Calculations with LDA in GPAW supply the band gaps of the 11 crystals of space group C2/m that contain germanium gathered in the following table. Prior to the calculations, r2SCAN was used to relax the crystal structures. Unlike the other columns, the mean atomic mass comes from the formula, not from the calculations.

\begin{tabular}{lrr}
\hline
crystal & mean atomic mass (u) & band gap (eV) \\
\hline
Ti2SiGe & 49.11 & 0.000 \\
BaGe2Pb & 122.45 & 0.000 \\
Co2NiPtGe8 & 79.39 & 0.000 \\
SiGe4 & 63.72 & 0.310 \\
Si3Ge2 & 45.90 & 0.471 \\
SiGe2 & 57.78 & 0.510 \\
In4GeO8 & 50.76 & 1.022 \\
TiGe3O8 & 32.81 & 1.594 \\
SiGe2SnO8 & 35.00 & 1.884 \\
Ga4GeO8 & 36.89 & 2.228 \\
Al4GeO8 & 23.73 & 3.939 \\
\hline
\end{tabular}

Broadly, the mean atomic mass and the band gap move in opposite directions, with some exceptions. For SiGe4, the mean atomic mass of 63.72 u exceeds the 49.11 u of Ti2SiGe, yet its band gap is larger, 0.310 eV against 0.000 eV, contrary to the trend. In the series Al4GeO8 3.939 eV, Ga4GeO8 2.228 eV, In4GeO8 1.022 eV, the band gap decreases steadily from one member to the next. Measured band gaps are usually larger than those calculated with LDA.